## Energy above the bulk, mean nearest-neighbour distance and band gap in a set of sheets that contain bismuth

This table reports calculated energy above the bulk, mean nearest-neighbour distance and band gap for 15 sheets that contain bismuth. The calculations were made with PBE+D3(BJ) in GPAW 26.7.0.

```
crystal	form	energy above the bulk (J/m²)	mean nearest-neighbour distance (Å)	band gap (eV)
BiTeI	2 layers	0.32	3.1152	1.221
BiI3	4 layers	0.22	3.0914	2.386
Bi5SbTe9	2 layers	0.44	3.0632	0.515
Bi2Sb4Te6Se3	single layer	0.43	2.9802	0.762
In2BiSb	single layer	0.85	2.9794	0.000
Bi4Te3Se3	2 layers	0.42	2.9602	0.523
BiAsTe2Se	single layer	0.47	2.9059	0.755
Bi2Se3	single layer	0.41	2.8990	0.929
BiSb3Te2Se4	single layer	0.41	2.8427	0.891
BiSbBr6	2 layers	0.18	2.8358	2.443
Tl2Pt4Bi3I3	2 layers	0.59	2.7639	0.562
Bi4BrCl3O4	single layer	0.38	2.5802	2.643
InBi2SbS6	2 layers	0.39	2.5667	0.996
Cu3Bi2	2 layers	0.83	2.5507	0.000
VBiC2	3 layers	0.62	2.0227	0.000
```

Sorting the crystals by mean nearest-neighbour distance does not bring their energies above the bulk into any recognizable pattern. The mean nearest-neighbour distance does not separate InBi2SbS6 and Cu3Bi2 (2.5667 Å against 2.5507 Å), but the energy above the bulk does, at 0.39 J/m² and 0.83 J/m². At 3.1152 Å, the mean nearest-neighbour distance of BiTeI is the largest in the set. The smallest mean nearest-neighbour distance belongs to VBiC2, with 2.0227 Å.